Listed below are the ionisation energy, electron affinity and minimum direct gap of 8 films that contain magnesium, as calculated with HSE06+D3(BJ) in VASP. The crystal structures had previously been relaxed with PBEsol.

```
crystal	crystal structure	film	ionisation energy (eV)	electron affinity (eV)	minimum direct gap (eV)
Mg4TeSe3(010)	Cm	8.6 Å	6.70	3.15	3.55
MgZn2O3(10-10)	–	10 Å, Zn at the surface	6.01	4.95	1.06
Mg2Ge(111)	antifluorite	18.4 Å	3.48	2.71	1.43
MgSnO2(010)	P2_1/m	7.0 Å	5.19	2.49	2.72
MgF2(001)	rutile	7.6 Å	9.46	1.52	7.98
MgGeN2(11-20)	P3m1	9.6 Å	5.62	3.65	1.97
MgZn3SeS3(010)	Cm	9.7 Å	6.78	3.04	3.73
MgO(11-20)	wurtzite	9.9 Å	6.79	2.15	4.64
```

Values of the electron affinity range from 1.52 eV for MgF2(001) to 4.95 eV for MgZn2O3(10-10). An inverse relation between minimum direct gap and electron affinity is seen: the crystals with a larger minimum direct gap mostly show a smaller electron affinity. An exception to this tendency is provided by Mg4TeSe3(010) and Mg2Ge(111): Mg4TeSe3(010) has the larger minimum direct gap of the two (3.55 eV against 1.43 eV), yet its electron affinity (3.15 eV) is larger than that of Mg2Ge(111) (2.71 eV).